### Crystals that contain potassium compared by mean nearest-neighbour distances

Here we compare 11 crystals that contain potassium by their mean nearest-neighbour distances. The values are not measured but calculated, with PET-OMat-S in UPET. The mean atomic mass needs no calculation of this kind, since it follows from the formula alone.

<table>
<tr><th>crystal</th><th>mean nearest-neighbour distance (Å)</th><th>mean atomic mass (u)</th></tr>
<tr><td>Rb2KBiF6 (Fm-3m)</td><td>2.53</td><td>53.30</td></tr>
<tr><td>KLaTaBiO6 (P4mm)</td><td>2.19</td><td>66.39</td></tr>
<tr><td>KAsO3 (Fd-3m)</td><td>2.03</td><td>32.40</td></tr>
<tr><td>KCrSe2 (R3m)</td><td>2.76</td><td>62.26</td></tr>
<tr><td>KAgBr2 (P-3m1)</td><td>3.05</td><td>76.69</td></tr>
<tr><td>KY3TeSeS3 (P-6)</td><td>2.68</td><td>67.62</td></tr>
<tr><td>K2TaNbO6 (P4mm)</td><td>2.13</td><td>44.80</td></tr>
<tr><td>KNaTa2S6 (P4/mmm)</td><td>2.62</td><td>61.63</td></tr>
<tr><td>K3Cr2AgO8 (P-3m1)</td><td>1.94</td><td>32.65</td></tr>
<tr><td>KZn2BCl2O3 (R32)</td><td>1.92</td><td>33.28</td></tr>
<tr><td>K4CrPtF12 (R-3m)</td><td>2.15</td><td>35.08</td></tr>
</table>

On the whole, the mean atomic mass is higher where the mean nearest-neighbour distance is larger, though the tendency is not without exceptions. Compare KAsO3 with KZn2BCl2O3. The mean nearest-neighbour distance of KAsO3 is 2.03 Å, that of KZn2BCl2O3 1.92 Å, and yet the mean atomic mass of KAsO3 (32.40 u) is lower than that of KZn2BCl2O3 (33.28 u).